Carbon-doped crystals: calculated distance to the site's neighbours and substitution energy

The values in the table were obtained from PBE calculations in VASP and cover the distance to the site's neighbours and substitution energy of 10 carbon-doped crystals.

| crystal | crystal structure | defect | mean distance to neighbours (Å) | substitution energy (eV) |
|---|---|---|---|---|
| LaRu3B2 | P6/mmm | C-doped, cell of 36 atoms | 2.1550 | 0.94 |
| Zr2HfN3 | P-3m1 | C-doped, cell of 36 atoms | 2.2919 | 1.89 |
| Sn3N4 | P6_3/m | C-doped, cell of 28 atoms | 2.1197 | 2.39 |
| Si3Ge3N8 | R3 | C-doped, cell of 28 atoms | 1.8739 | 2.49 |
| AlGa3P4 | P-4m2 | C-doped, cell of 32 atoms | 2.0470 | 2.85 |
| AlIn5N6 | P3m1 | C-doped, cell of 36 atoms | 2.1738 | 2.89 |
| GaInN2 | R3m | C-doped, cell of 28 atoms | 2.0977 | 3.12 |
| Ga5InN6 | P3m1 | C-doped, cell of 36 atoms | 1.9893 | 3.15 |
| Hf2Si2SeS | P4mm | C-doped, cell of 24 atoms | 2.3480 | 3.48 |
| YSc2InN4 | I-4m2 | C-doped, cell of 32 atoms | 2.3484 | 3.55 |

In this set, the distance to the site's neighbours was largest for C-doped YSc2InN4, with 2.3484 Å, and smallest for C-doped Si3Ge3N8, with 1.8739 Å. No clear connection between the substitution energy and the distance to the site's neighbours was found in this set. Defects carried no charge in these calculations. Their energies were referenced to the pure elements, which served as the source and sink of the exchanged atoms.